Crystals that contain copper compared by Young's modulus and volume per atom

With PET-MAD-S 1.6 in UPET, we calculate the Young's modulus and volume per atom of 16 crystals that contain copper and list them below.

```
crystal	structure	Young's modulus (GPa)	volume per atom (Å³)
Cu3Pd	Cu3Au type	144.39	12.4
Cu9Au2Pt	P-3m1	155.74	12.9
Al2CuRu	Cmmm	247.43	13.0
InCuO2	P6_3/mmc	101.02	13.6
AlCuAg4	Pm	66.54	16.0
Al4CuW	Cmme	60.02	16.1
InCuAg2	I-4m2	49.97	16.8
CuAu2Sn	P2_1/m	43.97	17.8
InCu3Ag2Sn2	Pm	52.39	17.9
CuAgSn	I4/mmm	40.68	18.4
CaCuAs	P-62m	100.20	18.9
CuPdSnSb	P3m1	84.29	19.7
LiCuIBr	R3m	23.84	26.3
GaCuTe2	I-42d	62.77	27.4
Al2CuAgTe4	Aem2	46.76	29.2
Cs2CuBiBr6	P4/mmm	30.04	34.8
```

We find the highest Young's modulus for Al2CuRu, at 247.43 GPa, and the lowest Young's modulus for LiCuIBr, at 23.84 GPa. Where the volume per atom is larger, the Young's modulus tends to be lower. CuPdSnSb and InCuAg2 break the tendency. The volume per atom is larger for CuPdSnSb (19.7 Å³, against 16.8 Å³), while the Young's modulus is higher for CuPdSnSb (84.29 GPa, against 49.97 GPa). With a volume per atom of 12.9 Å³ for Cu9Au2Pt and 13.0 Å³ for Al2CuRu, the two are close. Their Young's modulus is not: 155.74 GPa and 247.43 GPa.